The table below lists the electron affinity, surface energy and ionisation energy of 8 films with (100) faces, calculated at the PBE level with Quantum ESPRESSO 7.5.

| crystal | crystal structure | film | electron affinity (eV) | surface energy (J/m²) | ionisation energy (eV) |
|---|---|---|---|---|---|
| Sr4Sb2O(100) | I4/mmm | 5.0 Å | 2.295 | 0.6 | 3.1 |
| YAlGaN3(100) | P2_1 | 15.3 Å | 1.813 | 1.6 | 3.8 |
| MgPbO2(100) | P4/nmm | 8.0 Å | 4.003 | 0.7 | 4.4 |
| NbVO4(100) | I-4m2 | 3.9 Å | 4.688 | 0.5 | 4.7 |
| Al4N3F3(100) | C2 | 16.4 Å | 3.145 | 1.7 | 4.8 |
| InTe(100) | I4/mcm | 12.9 Å | 4.559 | 0.1 | 4.9 |
| GaTlTeSe(100) | P4/mbm | 8.5 Å | 4.651 | 0.1 | 5.5 |
| In2Se3(100) | Imm2 | 4.2 Å | 4.059 | 0.2 | 5.8 |

Of all entries, NbVO4(100) shows the largest electron affinity, 4.688 eV, and YAlGaN3(100) the smallest, 1.813 eV. In general, a larger electron affinity goes along with a lower surface energy in this set. Not all pairs follow the trend. For NbVO4(100), the electron affinity is larger than for InTe(100) (4.688 eV against 4.559 eV), while the surface energy of NbVO4(100) (0.5 J/m²) is higher than that of InTe(100) (0.1 J/m²).